Below are density of states near the Fermi level, change in volume per atom and distance to the site's neighbours for 9 point defects in crystals that contain boron. All values come from PBEsol calculations run in VASP.

```json
[
  {"crystal": "GaBSb2", "crystal structure": "P3m1", "defect": "11.1% Pb", "DOS within 0.4 eV of the Fermi level (states/eV per atom)": 0.20, "change in volume (%)": 2.090, "mean distance to neighbours (Å)": 2.80},
  {"crystal": "Mo5SiB2", "crystal structure": "I4/mcm", "defect": "In-doped, cell of 32 atoms", "DOS within 0.4 eV of the Fermi level (states/eV per atom)": 0.62, "change in volume (%)": 2.230, "mean distance to neighbours (Å)": 2.70},
  {"crystal": "HfTaB2", "crystal structure": "P4/mmm", "defect": "Si-doped, cell of 32 atoms", "DOS within 0.4 eV of the Fermi level (states/eV per atom)": 0.33, "change in volume (%)": 2.211, "mean distance to neighbours (Å)": 2.46},
  {"crystal": "TaNbB2", "crystal structure": "Amm2", "defect": "7.14% Cl", "DOS within 0.4 eV of the Fermi level (states/eV per atom)": 0.34, "change in volume (%)": 2.326, "mean distance to neighbours (Å)": 2.32},
  {"crystal": "WB2", "crystal structure": "P6_3/mmc", "defect": "Cl-doped, cell of 48 atoms", "DOS within 0.4 eV of the Fermi level (states/eV per atom)": 0.30, "change in volume (%)": 2.175, "mean distance to neighbours (Å)": 2.28},
  {"crystal": "Cr2AlB2", "crystal structure": "Cmmm", "defect": "Zn-doped, cell of 25 atoms", "DOS within 0.4 eV of the Fermi level (states/eV per atom)": 0.59, "change in volume (%)": 0.145, "mean distance to neighbours (Å)": 2.26},
  {"crystal": "CrB4", "crystal structure": "Immm", "defect": "25% V", "DOS within 0.4 eV of the Fermi level (states/eV per atom)": 0.19, "change in volume (%)": 1.466, "mean distance to neighbours (Å)": 2.17},
  {"crystal": "Pd3B", "crystal structure": "Pnma", "defect": "12.5% C", "DOS within 0.4 eV of the Fermi level (states/eV per atom)": 0.41, "change in volume (%)": -0.029, "mean distance to neighbours (Å)": 2.13},
  {"crystal": "ReB2", "crystal structure": "P6_3/mmc", "defect": "Al-doped, cell of 24 atoms", "DOS within 0.4 eV of the Fermi level (states/eV per atom)": 0.23, "change in volume (%)": 4.243, "mean distance to neighbours (Å)": 2.03}
]
```

Distance to the site's neighbours and density of states near the Fermi level do not appear to be linked in any clear way here. Similar distance to the site's neighbours does not mean similar density of states near the Fermi level: Cl-doped WB2 and Zn-doped Cr2AlB2 have distances to the site's neighbours of 2.28 Å and 2.26 Å, yet densities of states near the Fermi level of 0.30 states/eV per atom and 0.59 states/eV per atom. In-doped Mo5SiB2 has the highest density of states near the Fermi level in the table (0.62 states/eV per atom), and CrB4 with 25% V has the lowest density of states near the Fermi level (0.19 states/eV per atom).